# Calculated defect formation energy, maximum shift of a host atom and outward shift of the neighbours of point defects in crystals that contain antimony

Listed: defect formation energy, maximum shift of a host atom and outward shift of the neighbours of 10 point defects in crystals that contain antimony, computed with r2SCAN+D3(BJ)-ATM in the unnamed code.

| crystal | crystal structure | defect | defect formation energy (eV) | max. shift of a host atom (Å) | mean outward shift of neighbours (Å) |
|---|---|---|---|---|---|
| Ga3InSb3As | Amm2 | Sb vacancy (next to 2 Ga and 2 In), cell of 31 atoms | 1.60 | 0.795 | −0.50 |
| Ga4B2SbP5 | P3m1 | Ga vacancy (site 1 of 4), cell of 35 atoms | 2.60 | 0.308 | −0.29 |
| AlGaInSb3 | Imm2 | Ga-on-In antisite, cell of 30 atoms | −0.01 | 0.137 | −0.13 |
| Al3Ga3Sb5As | Cm | As-on-Sb antisite (site 3 of 5), cell of 24 atoms | −0.55 | 0.149 | −0.13 |
| Ga3InSb4 | Amm2 | Sb vacancy (next to 4 Ga), cell of 31 atoms | 3.53 | 0.580 | −0.07 |
| ScPd6Sb | P4/mmm | Sc vacancy, cell of 31 atoms | 4.46 | 0.040 | −0.01 |
| Mg2BiSb3O12 | Cmm2 | O vacancy (site 2 of 6), cell of 35 atoms | 4.08 | 0.262 | 0.02 |
| SrZnSbF | P4/nmm | F vacancy, cell of 31 atoms | 6.60 | 0.082 | 0.08 |
| GaIn5Sb2P4 | C222 | In-on-P antisite, cell of 24 atoms | 2.15 | 0.249 | 0.16 |
| Zn2BiSbO6 | R-3 | Zn vacancy, cell of 39 atoms | 4.86 | 0.335 | 0.17 |

Of all entries, the Zn vacancy in Zn2BiSbO6 has the largest outward shift of the neighbours (0.17 Å) and the Sb vacancy in Ga3InSb3As the smallest (−0.50 Å). A tendency is seen: as the defect formation energy rises, the outward shift of the neighbours mostly rises with it. Against this trend, the outward shift of the neighbours of the Sc vacancy in ScPd6Sb (−0.01 Å) is smaller than that of the In-on-P antisite in GaIn5Sb2P4 (0.16 Å), even though the defect formation energy of the Sc vacancy in ScPd6Sb (4.46 eV) is higher than that of the In-on-P antisite in GaIn5Sb2P4 (2.15 eV). The mean outward shift of the neighbours is −0.16 Å for the 6 crystals that contain gallium and 0.07 Å for all others. Only neutral defects are treated, and their energies refer to atoms exchanged with the pure elements.